Poisson's ratio and transverse speed of sound across a set of crystals that contain niobium

Calculations with MACE-MPA-0 in MACE provide the Poisson's ratio and transverse speed of sound of the 10 crystals that contain niobium gathered in the table below.

| crystal | Poisson's ratio | transverse speed of sound (km/s) |
|---|---|---|
| Hf2Ti2NbC5 (Imm2) | 0.211 | 4.64 |
| ZrTaNb4N6 (P3m1) | 0.312 | 4.24 |
| Ta2NbSi4Ge2 (C2) | 0.248 | 3.91 |
| Sr3Nb2SnO9 (P4/mmm) | 0.282 | 3.60 |
| Li16TaNbP8O (R3) | 0.245 | 3.47 |
| HfNb3O8 (Imm2) | 0.339 | 3.44 |
| LuNbO4 (Pmc2_1) | 0.296 | 2.92 |
| SrNb2PbO6 (P4/mmm) | 0.351 | 2.86 |
| BaNbAsO6 (P312) | 0.312 | 2.82 |
| Ta5NbSb2 (P-4m2) | 0.356 | 2.40 |

The transverse speed of sound and the Poisson's ratio tend to run in opposite directions: where the transverse speed of sound is higher, the Poisson's ratio is mostly lower. Compare ZrTaNb4N6 and Li16TaNbP8O. Although the transverse speed of sound of ZrTaNb4N6 is higher (4.24 km/s against 3.47 km/s), its Poisson's ratio (0.312) is higher than the 0.245 of Li16TaNbP8O. The highest transverse speed of sound in the table belongs to Hf2Ti2NbC5 and the lowest to Ta5NbSb2, the two values being 4.64 km/s and 2.40 km/s. Although the transverse speed of sound of Li16TaNbP8O (3.47 km/s) is close to that of HfNb3O8 (3.44 km/s), the two are clearly apart in Poisson's ratio, with 0.245 against 0.339.